The table below gives the maximum zone-centre phonon frequency without LO shift and lattice parameter a of 9 crystals of space group P2/m that contain nitrogen, calculated with PBEsol in the unnamed plane-wave code.

```
crystal    max. phonon at Γ, no LO shift (cm⁻¹)  a (Å)
NaScZn4N4                                585.23  5.774
YSc2InN4                                 611.16  5.619
Zr5HfN6                                  520.06  5.566
ZrHfMo2N4                                603.03  5.051
ZrNbMo2N4                                607.99  5.024
HfNbMo2N4                                610.85  4.979
HfTiMo2N4                                641.29  4.963
WMo3N4                                   637.33  4.898
SrCu2N2                                  696.34  4.050
```

At 5.774 Å, the lattice parameter a of NaScZn4N4 is the largest in the set. At the other end is SrCu2N2, with 4.050 Å. Crystals with a larger lattice parameter a tend to have a lower maximum zone-centre phonon frequency without LO shift. For YSc2InN4 and ZrHfMo2N4, the relation is reversed. The lattice parameter a of YSc2InN4 is larger (5.619 Å against 5.051 Å), but its maximum zone-centre phonon frequency without LO shift is higher (611.16 cm⁻¹ against 603.03 cm⁻¹).